For 17 crystals that contain aluminium, the c-axis product of resistivity and mean free path and density were calculated with PBEsol using the unnamed code. The results are collected in the following table.

```
crystal   structure  c-axis product of resistivity and mean free path (×10⁻¹⁶ Ω m²)  density (g/cm³)
Al2NiPt      P4/mmm                                                             8.6            9.811
AlWCO          P3m1                                                            22.8            8.599
AlWC2         P-6m2                                                             8.2            8.518
AlNiRu         P3m1                                                            11.2            8.202
AlCu5         P-62m                                                             6.8            8.131
AlRu      NiAs type                                                             4.5            7.748
AlRu           P3m1                                                            23.6            7.518
Al3NiRu2     P4/mmm                                                            15.6            7.418
Al3Ni2Rh      P-3m1                                                             7.5            6.776
AlNi        WC type                                                             6.4            5.847
TiAl2Rh      P4/mmm                                                            14.1            5.841
Ti3AlCu2     P4/mmm                                                            21.2            5.715
TiAl2Rh       P-6m2                                                            13.7            5.646
TiAl2Rh        P3m1                                                            12.8            5.601
Ti2AlCu      I4/mmm                                                            11.0            5.268
Al4CuRu        I422                                                            16.4            5.009
Al3Ag         P-6m2                                                             7.9            4.804
```

The c-axis product of resistivity and mean free path and the density do not appear to be related in any clear way here. Of the crystals in the table, AlRu (P3m1) has the largest c-axis product of resistivity and mean free path (23.6 ×10⁻¹⁶ Ω m²) and AlRu (NiAs type) the smallest (4.5 ×10⁻¹⁶ Ω m²). For AlNiRu and Ti2AlCu the c-axis product of resistivity and mean free path is 11.2 ×10⁻¹⁶ Ω m² and 11.0 ×10⁻¹⁶ Ω m², nearly equal, whereas the density is clearly different, 8.202 g/cm³ and 5.268 g/cm³.